Calculations with SevenNet-0 in SevenNet give the mean nearest-neighbour distance, formation energy and density shown here. The set holds 13 crystals of space group P2/c. One column is different. The mean atomic mass comes from the formula, not from the calculations.

| crystal | mean nearest-neighbour distance (Å) | mean atomic mass (u) | formation energy (eV/atom) | density (g/cm³) |
|---|---|---|---|---|
| ScNbO4 | 1.9697 | 33.64 | -3.0550 | 4.624 |
| Ti4CN | 2.0665 | 36.25 | -1.0439 | 4.625 |
| ZrTiSi4 | 2.5922 | 41.91 | -0.5854 | 4.529 |
| ZrVSi4 | 2.5622 | 42.42 | -0.4786 | 4.776 |
| Na3BiO4 | 2.2250 | 42.74 | -1.4142 | 5.200 |
| TaAlO4 | 1.9161 | 45.32 | -2.9550 | 7.295 |
| ScTaO4 | 1.9703 | 48.32 | -3.2436 | 6.687 |
| HfTiO4 | 1.9628 | 48.39 | -3.3176 | 6.183 |
| TiSiGe | 2.5925 | 49.53 | -0.5085 | 5.419 |
| ZrHfSi4 | 2.5960 | 63.68 | -0.5688 | 6.466 |
| HfTiO | 2.1650 | 80.79 | -1.8720 | 9.883 |
| Co4PdPt2Ir | 2.5954 | 115.57 | 0.0136 | 14.327 |
| Hf4CN | 2.2314 | 123.33 | -0.9881 | 12.482 |

Crystals with a larger mean nearest-neighbour distance mostly have a higher formation energy as well. The trend is not strict. Not every crystal fits. ScTaO4 has a larger mean nearest-neighbour distance than TaAlO4 (1.9703 Å against 1.9161 Å), but a lower formation energy (-3.2436 eV/atom against -2.9550 eV/atom). Of all the crystals here, ZrHfSi4 has the largest mean nearest-neighbour distance. Its value is 2.5960 Å. The smallest mean nearest-neighbour distance is that of TaAlO4, 1.9161 Å.